The table lists the mean nearest-neighbour distance, density of states near the Fermi level and surface energy of 16 films that contain iridium, as calculated with PBEsol in the unnamed code.

```
crystal,crystal structure,film,mean nearest-neighbour distance (Å),DOS within 0.2 eV of the Fermi level (states/eV per atom),surface energy (J/m²)
AlIr(110),CsCl type,12.7 Å,2.5383,0.28,2.05
Al2CoIr(110),Heusler,16.5 Å,2.4856,0.37,2.17
NiIr2Si6(100),I4/mmm,5.9 Å,2.3392,0.37,1.57
ZnGaCuIr(100),I-4m2,3.8 Å,2.4728,0.38,1.52
Al4CuIr(100),I422,12.1 Å,2.4905,0.40,1.76
CoNiIrSi6(100),Imm2,7.6 Å,2.3159,0.44,1.72
IrRuSi2(110),P4/mmm,14.8 Å,2.4624,0.46,0.87
Cu5Ir(100),C2/m,18.8 Å,2.5190,0.55,1.78
LaIrP(110),I4_1md,4.4 Å,2.4427,0.57,1.21
NiPd2IrGe2(100),P4/nmm,5.6 Å,2.4102,0.57,1.65
IrO2(110),I4_1/amd,8.2 Å,1.9210,0.59,1.68
Lu4Zn2CuIr(10-10),R-3m,6.9 Å,2.7868,0.60,1.52
TiIrSi2(100),Pmn2_1,5.9 Å,2.4520,0.62,1.65
CoIrSiGe(100),P2_1,13.8 Å,2.3267,0.66,1.89
IrRu(100),C2/m,13.2 Å,2.6340,1.06,2.78
Co3IrRu2(10-10),P-3m1,6.8 Å,2.4535,1.39,2.89
```

The largest mean nearest-neighbour distance in the table is found for Lu4Zn2CuIr(10-10) (2.7868 Å), the smallest for IrO2(110) (1.9210 Å). No consistent trend of the surface energy with the mean nearest-neighbour distance could be identified in the table. A clear difference in surface energy is found between IrRuSi2(110) (0.87 J/m²) and Co3IrRu2(10-10) (2.89 J/m²), despite a nearly identical mean nearest-neighbour distance of 2.4624 Å and 2.4535 Å.